Computed bulk modulus and shear modulus for crystals of three elements

The values in this table come from PBE calculations in the unnamed code and cover the bulk modulus and shear modulus of 14 crystals of three elements.

```
crystal    structure  bulk modulus (GPa)  shear modulus (GPa)
Cs2WCl6        Fm-3m                8.55                  4.2
RbNiCl3     P6_3/mmc               16.21                  4.4
SnSeS            R3m               33.99                 21.6
GeSn14C        F-43m               40.28                 18.3
Ga3In2P5          C2               68.98                 41.7
ZrTiGe          Cmcm              122.57                 62.0
ScGa2N3           Cm              154.40                 68.8
NbVSi2          Pmmm              165.02                 76.6
Al2FeCo      Heusler              180.28                119.2
Hf2Sn3O10       Cmmm              185.23                 90.8
VCoSi2          Pmmm              188.35                 33.2
ScAlO3           R32              198.23                100.3
Si2GeN4       P2_1/m              213.05                103.3
TaNb2N3          R32              321.33                222.3
```

The highest shear modulus belongs to TaNb2N3 (222.3 GPa), the lowest to Cs2WCl6 (4.2 GPa). The table shows a tendency for the shear modulus to increase along with the bulk modulus. Counter to this tendency, the shear modulus of VCoSi2 (33.2 GPa) is lower than that of ScGa2N3 (68.8 GPa), even though the bulk modulus of VCoSi2 is higher (188.35 GPa vs 154.40 GPa). For the 3 crystals that contain nitrogen, the mean shear modulus comes to 131.5 GPa. The remaining crystals average 52.0 GPa.